### Band gap and effective hole mass of crystals of four elements

Below you will find 6 crystals of four elements, together with their band gap and effective hole mass. These numbers were calculated using the unnamed code and HSEsol. Note for beginners: the structures were not relaxed with the same method. That step was done beforehand with HSE06. The mean atomic mass in the table is not a result of the calculations. It follows directly from the chemical formula.

```
crystal             band gap (eV)  hole mass (mₑ)  mean atomic mass (u)
Zn2GeSnAs4 (I-4)              0.8             0.1                  77.7
MgSn2Pb2Se5 (Imm2)            0.4             0.2                 107.1
Al3GaAs2P2 (P-1)              1.0             0.2                  45.3
AlGa3As2P2 (P-1)              1.0             0.2                  56.0
Al5Ga3As4P4 (Cm)              1.0             0.2                  48.0
Mg2InCuS4 (I-42m)             2.4             0.7                  44.4
```

The largest band gap in this table is that of Mg2InCuS4, 2.4 eV, while the smallest is that of MgSn2Pb2Se5, 0.4 eV. There is a tendency here: the larger the band gap, the lower the mean atomic mass. It does not hold for every pair.